The table below gives the effective electron mass, effective hole mass and band gap of 14 crystals of three elements, calculated with PBEsol in VASP.

```
crystal   structure  electron mass (mₑ)  hole mass (mₑ)  band gap (eV)
ZrTiO4       I4_1md                1.12             2.1           2.34
MgHfAs2       I-42d                0.81             1.2           1.12
TlCuO        P4_322                0.66             1.7           0.34
NaAgO        I4/mmm                0.52             3.4           1.30
ScGa3C3    P6_3/mmc                0.50             0.3           0.31
Al7InN8      P4/mmm                0.47             0.4           2.19
Sr3SbCl3      Pm-3m                0.40             0.3           1.50
Au2GeS3        Fdd2                0.37             0.9           0.60
Sr3SeO2      I4/mmm                0.36             0.4           2.11
Cs3RbO2        R-3m                0.35             2.1           0.70
Na4Br3Cl      Pm-3m                0.33             1.0           4.27
NaCuCl2        Amm2                0.29             1.8           0.68
K2SnAs2        Ibam                0.16             1.2           0.86
Zn3Cd2S5        R3m                0.15             0.4           1.35
```

Of all the crystals listed, ZrTiO4 has the largest effective electron mass (1.12 mₑ) and Zn3Cd2S5 the smallest (0.15 mₑ). The effective hole mass and the effective electron mass of these crystals do not follow each other in any clear way.